### Crystals that contain indium: effective hole mass, effective electron mass and formation energy

The table below lists 11 crystals that contain indium with their effective hole mass, effective electron mass and formation energy, all calculated with PBE in Quantum ESPRESSO.

| crystal | structure | hole mass (mₑ) | electron mass (mₑ) | formation energy (eV/atom) |
|---|---|---|---|---|
| Ga3In2As2P3 | Cm | 0.09 | 0.036 | -0.315 |
| MgSc3HfIn3O12 | C2 | 3.45 | 0.497 | -2.541 |
| In2Ag3BiO6 | C2/m | 1.57 | 0.951 | -0.950 |
| GaIn2P3 | P3m1 | 0.12 | 0.052 | -0.273 |
| Al5In2As5P2 | R3m | 0.20 | 0.082 | -0.418 |
| Sc3InN4 | P-6m2 | 0.29 | 0.249 | -1.298 |
| Sc2AlInN4 | Pmmm | 0.34 | 0.265 | -1.081 |
| YAlInN3 | P3m1 | 0.68 | 0.434 | -0.697 |
| Al3Ga3In2N8 | Pm | 0.59 | 0.178 | -0.604 |
| Al2GaIn3N6 | P3m1 | 0.32 | 0.090 | -0.391 |
| Sc3InN4 | C2/m | 0.59 | 0.487 | -1.339 |

There is a general tendency for the effective electron mass to be larger in crystals whose effective hole mass is larger. An exception appears with Al3Ga3In2N8 and Sc2AlInN4. The effective electron mass of Al3Ga3In2N8 is smaller (0.178 mₑ, against 0.265 mₑ for Sc2AlInN4), even though Al3Ga3In2N8 has the larger effective hole mass (0.59 mₑ, against 0.34 mₑ). Among these crystals, In2Ag3BiO6 has the largest effective electron mass, at 0.951 mₑ, and Ga3In2As2P3 the smallest effective electron mass, at 0.036 mₑ.